### Debye temperature and mean nearest-neighbour distance for a set of crystals of four elements

For 17 crystals of four elements, the table gives Debye temperature and mean nearest-neighbour distance as calculated with r2SCAN+D3(BJ) in VASP.

```json
[
  {"crystal": "AlGaIn2Sb4 (P3m1)", "elastic Debye temperature (K)": 232.4, "mean nearest-neighbour distance (Å)": 2.71},
  {"crystal": "AlGaIn2Sb4 (Pmm2)", "elastic Debye temperature (K)": 236.4, "mean nearest-neighbour distance (Å)": 2.70},
  {"crystal": "AlGaInSb3 (P3m1)", "elastic Debye temperature (K)": 240.6, "mean nearest-neighbour distance (Å)": 2.68},
  {"crystal": "In3SbAsP (Imm2)", "elastic Debye temperature (K)": 243.1, "mean nearest-neighbour distance (Å)": 2.64},
  {"crystal": "RbKGeF6 (P3m1)", "elastic Debye temperature (K)": 294.0, "mean nearest-neighbour distance (Å)": 2.05},
  {"crystal": "AlGaIn2As4 (Pmm2)", "elastic Debye temperature (K)": 301.2, "mean nearest-neighbour distance (Å)": 2.50},
  {"crystal": "Al3InSb2As2 (Amm2)", "elastic Debye temperature (K)": 303.3, "mean nearest-neighbour distance (Å)": 2.55},
  {"crystal": "Ga3SbAsP (Imm2)", "elastic Debye temperature (K)": 316.8, "mean nearest-neighbour distance (Å)": 2.45},
  {"crystal": "AlGaInAs3 (P3m1)", "elastic Debye temperature (K)": 321.6, "mean nearest-neighbour distance (Å)": 2.47},
  {"crystal": "Al4Ga2Sb3As3 (Pm)", "elastic Debye temperature (K)": 327.1, "mean nearest-neighbour distance (Å)": 2.51},
  {"crystal": "Al3GaSb2As2 (Amm2)", "elastic Debye temperature (K)": 331.9, "mean nearest-neighbour distance (Å)": 2.52},
  {"crystal": "Al4Ga2Sb3P3 (Pm)", "elastic Debye temperature (K)": 364.5, "mean nearest-neighbour distance (Å)": 2.45},
  {"crystal": "Al3BSb2As2 (Amm2)", "elastic Debye temperature (K)": 371.6, "mean nearest-neighbour distance (Å)": 2.37},
  {"crystal": "AlGaIn2P4 (P3m1)", "elastic Debye temperature (K)": 373.6, "mean nearest-neighbour distance (Å)": 2.42},
  {"crystal": "AlGaIn2N4 (P-42m)", "elastic Debye temperature (K)": 514.8, "mean nearest-neighbour distance (Å)": 1.97},
  {"crystal": "BaCaSn2O6 (Fm-3m)", "elastic Debye temperature (K)": 562.6, "mean nearest-neighbour distance (Å)": 2.20},
  {"crystal": "Si4GeSnC2 (I-4)", "elastic Debye temperature (K)": 606.8, "mean nearest-neighbour distance (Å)": 2.07}
]
```

As a rule, where the mean nearest-neighbour distance is larger, the Debye temperature is lower. Exceptions exist. For Al3GaSb2As2, the mean nearest-neighbour distance is 2.52 Å and the Debye temperature 331.9 K, for RbKGeF6 they are 2.05 Å and 294.0 K, so the mean nearest-neighbour distance of Al3GaSb2As2 is larger while its Debye temperature is higher. The mean nearest-neighbour distance hardly differs between RbKGeF6 (2.05 Å) and Si4GeSnC2 (2.07 Å), while the Debye temperature does (294.0 K against 606.8 K).